The calculations covered 11 films with (001) faces that contain oxygen. They were done in MACE with MACE-MPA-0. The table records the surface energy and mean nearest-neighbour distance for each.

| crystal | crystal structure | film | surface energy (J/m²) | mean nearest-neighbour distance (Å) |
|---|---|---|---|---|
| HfO2(001) | P2_1/c | 7.9 Å | 1.11 | 1.9948 |
| NaSbO2(001) | C2/c | 8.7 Å | 0.37 | 2.0615 |
| CrO2(001) | P4_2/mnm | 5.8 Å | 1.25 | 1.7718 |
| HfSnO4(001) | P2_1/c | 8.1 Å | 1.36 | 2.0300 |
| SnO2(001) | rutile | 8.1 Å | 1.91 | 2.0288 |
| LaNbO4(001) | I4_1/a | 11.7 Å | 0.68 | 1.9811 |
| RhRuO4(001) | P2_1/c | 5.1 Å | 1.17 | 1.8930 |
| CO2(001) | P4_12_12 | 9.9 Å | -0.41 | 1.3379 |
| BaO2(001) | I4/mmm | 16.9 Å | 0.40 | 1.8788 |
| SiGeO4(001) | P2_1/c | 4.7 Å | 0.82 | 1.6620 |
| PbO2(001) | rutile | 3.4 Å | 0.67 | 2.1226 |

We looked for a link between mean nearest-neighbour distance and surface energy. The table showed none that was clear. The surface energy ranged from -0.41 J/m² for CO2(001) to 1.91 J/m² for SnO2(001).